Calculated bulk modulus, density and shear modulus: crystals of two elements

In Quantum ESPRESSO, we ran PBEsol calculations on 15 crystals of two elements. The table holds the resulting bulk modulus, density and shear modulus.

\begin{tabular}{lrrrr}
\hline
crystal & structure & bulk modulus (GPa) & density (g/cm³) & shear modulus (GPa) \\
\hline
TlCl & Cmcm & 21.1 & 6.89 & 7 \\
SrCa3 & Cu3Au type & 16.0 & 2.00 & 7 \\
RbI & CsCl type & 13.8 & 4.28 & 8 \\
InBr & Cmcm & 22.6 & 5.34 & 10 \\
ZnSe & NiAs type & 83.3 & 6.49 & 12 \\
ZrV2 & cubic Laves & 151.0 & 6.72 & 14 \\
InAu3 & Cu3Au type & 142.8 & 16.40 & 19 \\
AlAg & R-3m & 104.7 & 6.91 & 40 \\
Hf3Ge & Pm-3n & 123.7 & 13.02 & 50 \\
SiGe3 & P3m1 & 74.2 & 4.65 & 50 \\
NbZn3 & Cu3Au type & 143.4 & 8.28 & 83 \\
BSb & zinc blende & 105.6 & 6.17 & 87 \\
HfN & WC type & 257.8 & 13.67 & 150 \\
FeSi & P2\_13 & 240.6 & 6.53 & 155 \\
HfB2 & P6/mmm & 264.4 & 11.35 & 256 \\
\hline
\end{tabular}

- Of all crystals in the table, InAu3 has the highest density (16.40 g/cm³), and SrCa3 has the lowest density (2.00 g/cm³).
- On the whole, the density rises with the bulk modulus: where the bulk modulus is higher, the density is mostly higher too.
- BSb and TlCl go against this tendency. The bulk modulus is 105.6 GPa for BSb and 21.1 GPa for TlCl, so it is higher for BSb, but the density of BSb is lower: 6.17 g/cm³ compared with 6.89 g/cm³.
- Compare InAu3 and NbZn3. Their bulk modulus is almost equal, at 142.8 GPa and 143.4 GPa, while the density is 16.40 g/cm³ for InAu3 and 8.28 g/cm³ for NbZn3.
- If you split the table into the 3 crystals that contain hafnium and the rest, the mean density is 12.68 g/cm³ for the first group and 6.72 g/cm³ for the second.